Point defects in crystals that contain silicon: maximum shift of a host atom and outward shift of the neighbours

The table lists 12 point defects in crystals that contain silicon with their maximum shift of a host atom and outward shift of the neighbours. Every value comes from my PET-OMAD-S calculations in UPET.

| crystal | crystal structure | defect | max. shift of a host atom (Å) | mean outward shift of neighbours (Å) |
|---|---|---|---|---|
| SiO2 | C222_1 | O vacancy (site 2 of 3), cell of 35 atoms | 0.960 | −0.47 |
| Si3Ge4Sn | Pmm2 | Ge vacancy (next to 4 Si), cell of 31 atoms | 0.445 | −0.41 |
| Si7Ge | I-42m | Si vacancy (site 1 of 3), cell of 31 atoms | 0.291 | −0.29 |
| TiIrSi2 | P2_1/m | Ir vacancy, cell of 31 atoms | 0.255 | −0.06 |
| Pt2MoSi3 | Pmc2_1 | Pt-on-Mo antisite, cell of 24 atoms | 0.196 | 0.01 |
| Si2GeSn | Cm | Si-on-Sn antisite (site 2 of 3), cell of 36 atoms | 0.179 | −0.17 |
| ZrPtSi | Pnma | Pt vacancy, cell of 23 atoms | 0.130 | −0.09 |
| TiWSi4 | F222 | Ti vacancy, cell of 35 atoms | 0.124 | −0.04 |
| TaNbMoSi6 | P2 | Si vacancy (next to 1 Mo, 1 Nb, 9 Si and 3 Ta), cell of 35 atoms | 0.124 | −0.03 |
| MoSi3C4 | P3m1 | Mo vacancy, cell of 31 atoms | 0.113 | 0.09 |
| TiMoSi2 | Pmn2_1 | Mo-on-Ti antisite, cell of 32 atoms | 0.037 | 0.00 |
| WMoSi4 | C2/m | W-on-Mo antisite, cell of 36 atoms | 0.004 | 0.00 |

As far as I can see, maximum shift of a host atom tends to drop as outward shift of the neighbours rises in this set. I'd point out the Pt-on-Mo antisite in Pt2MoSi3 and the Ti vacancy in TiWSi4 as a counterexample. The Pt-on-Mo antisite in Pt2MoSi3 has an outward shift of the neighbours of 0.01 Å and the Ti vacancy in TiWSi4 one of −0.04 Å, while their maximum shifts of a host atom are 0.196 Å and 0.124 Å, so the maximum shift of a host atom of the Pt-on-Mo antisite in Pt2MoSi3 is larger. I get the largest maximum shift of a host atom for the O vacancy in SiO2 (0.960 Å) and the smallest maximum shift of a host atom for the W-on-Mo antisite in WMoSi4 (0.004 Å).